For 9 crystals that contain oxygen, the table gives the maximum atomic spin moments as we calculate them with r2SCAN, using VASP 6.6.1. The crystal structures come from an earlier relaxation with PBE+U. The formula alone gives the mean atomic mass, so this column is not a calculated result.

| crystal | structure | mean atomic mass (u) | max. spin moment of an atom (μB) |
|---|---|---|---|
| Ni2Si2O7 | C2/m | 25.96 | 1.19 |
| V3MnNi2O9 | Cmc2_1 | 31.28 | 3.75 |
| Nb2ZnNi2O8 | C2/c | 38.20 | 1.65 |
| Li2Fe3AsO8 | R-3m | 27.45 | 4.12 |
| Ba3V2CoO9 | P-3m1 | 47.79 | 2.68 |
| Li2Mn3GaO6 | C2 | 28.70 | 4.48 |
| Na2Co5Si4O14 | P-1 | 27.08 | 2.70 |
| Sr2VAs2O9 | Cc | 37.14 | 1.05 |
| Li4VSbO6 | C2/c | 24.70 | 1.83 |

Li2Mn3GaO6 has the largest maximum atomic spin moment in the table, 4.48 μB, and Sr2VAs2O9 has the smallest maximum atomic spin moment, 1.05 μB. Sorting by mean atomic mass leaves the maximum atomic spin moment without a clear pattern. Li2Fe3AsO8 and Na2Co5Si4O14 have nearly the same mean atomic mass (27.45 u and 27.08 u), but clearly different values of maximum atomic spin moment: 4.12 μB and 2.70 μB.